For 18 crystals of four elements I have computed the formation energy, density and volume per atom with PBE+D3(BJ), using VASP 6.6.1. The results are collected in the table below. Unlike the other columns, the mean atomic mass requires no calculation of the kind described here, since it is fixed by the formula.

```
crystal	structure	mean atomic mass (u)	formation energy (eV/atom)	density (g/cm³)	volume per atom (Å³)
Sc2TeSeO	R3m	62	-2.0042	5.4	19.145
Zr2Hf2SnS10	P-3m1	65	-1.4483	5.0	21.833
VReMo2S8	Pmm2	57	-0.8720	5.7	16.581
HfReSe2S2	P3m1	98	-0.7584	7.9	20.501
HfSnTe2S2	Pm	103	-0.7382	6.3	27.059
Hg2SnPbO5	P3m1	90	-0.7339	9.3	16.046
ScAuTeS	R3m	100	-0.7123	6.5	25.844
Mo4Te3SeS4	Pm	81	-0.6714	6.6	20.561
ReMoSeS3	Pm	76	-0.6337	7.2	17.598
ScNbI2N2	P-6m2	70	-0.5999	6.0	19.385
TaReSn2S8	Pmm2	72	-0.4669	5.8	20.401
Re2Mo2Se7S	P3m1	96	-0.4207	8.4	19.031
In4Te2SeS	P3m1	103	-0.3686	5.4	31.568
BiSb3Se2S4	Cm	86	-0.3533	5.7	24.915
GaAuSb2Se5	P3m1	101	-0.2370	7.2	23.255
Sn2Te2SeS	P3m1	101	-0.2303	6.2	26.980
Bi2As2Te5Se	P2/m	128	-0.1047	7.2	29.777
Ag2PS4N	Cm	49	0.1716	4.3	18.608
```

No crystal in the table exceeds In4Te2SeS in volume per atom (31.568 Å³), and none falls below Hg2SnPbO5 (16.046 Å³). By and large, mean atomic mass and volume per atom move in the same direction in this table. A counterexample: Hg2SnPbO5 (mean atomic mass 90 u, volume per atom 16.046 Å³) and Zr2Hf2SnS10 (mean atomic mass 65 u, volume per atom 21.833 Å³). The mean atomic mass of Hg2SnPbO5 is higher, yet its volume per atom is smaller. Among the crystals that contain tellurium, of which there are 7, the volume per atom averages 25.848 Å³, while among the rest it averages 19.832 Å³.